**Maximum atomic spin moment, change in volume per atom and maximum gap near the Fermi level for point defects in crystals that contain titanium**

We calculated the maximum atomic spin moment, change in volume per atom and maximum gap near the Fermi level of 12 point defects in crystals that contain titanium with PBEsol, using the unnamed plane-wave code, and the results are listed below.

| crystal | crystal structure | defect | max. spin moment of an atom (μB) | change in volume (%) | max. gap near the Fermi level (eV) |
|---|---|---|---|---|---|
| Zr2HfTiO8 | C222 | Y-doped, cell of 36 atoms | 0.336 | 1.60 | 2.87 |
| La2Ti2O7 | Cmc2_1 | Fe-doped, cell of 44 atoms | 2.744 | -0.66 | 0.90 |
| TiSiO4 | P2 | N-doped, cell of 36 atoms | 0.548 | 0.76 | 2.70 |
| Hf2TiVO8 | Pm | P-doped, cell of 24 atoms | 0.614 | -6.92 | 0.83 |
| Sr2TiGeO6 | Fm-3m | N-doped, cell of 40 atoms | 0.407 | 0.58 | 2.26 |
| TiZnO3 | R3c | V-doped, cell of 40 atoms | 0.759 | -0.50 | 2.01 |
| CaTiGeO5 | C2/c | Ta-doped, cell of 32 atoms | 0.269 | 1.24 | 3.03 |
| ZrTiO4 | C2/m | V-doped, cell of 36 atoms | 0.653 | -0.32 | 2.49 |
| HfTi3O8 | Cm | 12.5% N | 0.506 | 1.54 | 0.77 |
| ZrHfTi2O8 | Cm | V-doped, cell of 36 atoms | 0.699 | -0.34 | 2.19 |
| BaSrTi2O6 | Pmm2 | Fe-doped, cell of 40 atoms | 1.516 | -1.70 | 0.68 |
| Zr3TiO8 | P-43m | Bi-doped, cell of 48 atoms | 0.148 | 1.98 | 1.54 |

Among these crystals, Fe-doped La2Ti2O7 has the largest maximum atomic spin moment (2.744 μB) and Bi-doped Zr3TiO8 the smallest (0.148 μB). Crystals with a larger maximum atomic spin moment tend to have a smaller change in volume per atom, though not in every case. Not every pair follows this. For V-doped TiZnO3 the maximum atomic spin moment is 0.759 μB and the change in volume per atom is -0.50 %. For P-doped Hf2TiVO8 they are 0.614 μB and -6.92 %. So the larger maximum atomic spin moment here comes with the larger change in volume per atom.